# Calculated density of states near the Fermi level, maximum zone-centre phonon frequency without LO shift and mean nearest-neighbour distance of crystals of space group R-3m

The density of states near the Fermi level, maximum zone-centre phonon frequency without LO shift and mean nearest-neighbour distance of 19 crystals of space group R-3m were calculated with PBEsol by means of the unnamed code. The values are reported in the table below. It should be borne in mind that the mean atomic mass is determined by the chemical formula alone and was not calculated.

| crystal | mean atomic mass (u) | DOS within 0.2 eV of the Fermi level (states/eV per atom) | max. phonon at Γ, no LO shift (cm⁻¹) | mean nearest-neighbour distance (Å) |
|---|---|---|---|---|
| PdRuO2 | 60 | 0.73 | 642.12 | 2.0141 |
| TiV2C2 | 35 | 0.36 | 678.31 | 2.0234 |
| VMoC2 | 43 | 0.56 | 713.37 | 2.0963 |
| VPbO2 | 73 | 0.99 | 477.25 | 2.1392 |
| Ti2Ta2VC5 | 57 | 0.34 | 707.70 | 2.1535 |
| ZrVC2 | 42 | 0.43 | 691.50 | 2.1621 |
| ZrTiC2 | 41 | 0.16 | 686.29 | 2.2222 |
| ScTaC2 | 62 | 0.15 | 714.94 | 2.2319 |
| Hf2Ta3C5 | 96 | 0.27 | 683.67 | 2.2392 |
| Mg2Ni3B | 39 | 0.48 | 419.59 | 2.3095 |
| HfNbB2 | 73 | 0.37 | 622.26 | 2.3185 |
| In2CO | 64 | 0.19 | 484.42 | 2.3491 |
| Al3Cu4 | 48 | 0.31 | 306.58 | 2.5496 |
| InCuSe2 | 84 | 0.51 | 164.09 | 2.6502 |
| ZnHgSe2 | 106 | 0.42 | 151.93 | 2.6927 |
| HfZn3Ga3 | 83 | 0.27 | 239.50 | 2.7405 |
| Nb2W3 | 147 | 0.47 | 249.86 | 2.7435 |
| AlInBi2 | 140 | 0.58 | 185.53 | 2.9779 |
| InHg | 158 | 0.40 | 129.64 | 3.0160 |

At one end of the range lies ScTaC2, with a maximum zone-centre phonon frequency without LO shift of 714.94 cm⁻¹, and at the other end lies InHg, with a maximum zone-centre phonon frequency without LO shift of 129.64 cm⁻¹. In general, a larger mean nearest-neighbour distance is accompanied by a lower maximum zone-centre phonon frequency without LO shift, although the relation is not strict. The tendency does not hold for ScTaC2 and PdRuO2. Here ScTaC2 has the larger mean nearest-neighbour distance (2.2319 Å, against 2.0141 Å for PdRuO2), but its maximum zone-centre phonon frequency without LO shift, 714.94 cm⁻¹, is higher than the 642.12 cm⁻¹ found for PdRuO2. Another deviation is observed for Hf2Ta3C5 and VPbO2. Of the two, the larger mean nearest-neighbour distance belongs to Hf2Ta3C5, at 2.2392 Å against 2.1392 Å, whereas the maximum zone-centre phonon frequency without LO shift of Hf2Ta3C5 is higher, at 683.67 cm⁻¹ against 477.25 cm⁻¹. When the 8 crystals that contain carbon are taken separately, their maximum zone-centre phonon frequencies without LO shift average 670.02 cm⁻¹. The other crystals average 326.21 cm⁻¹.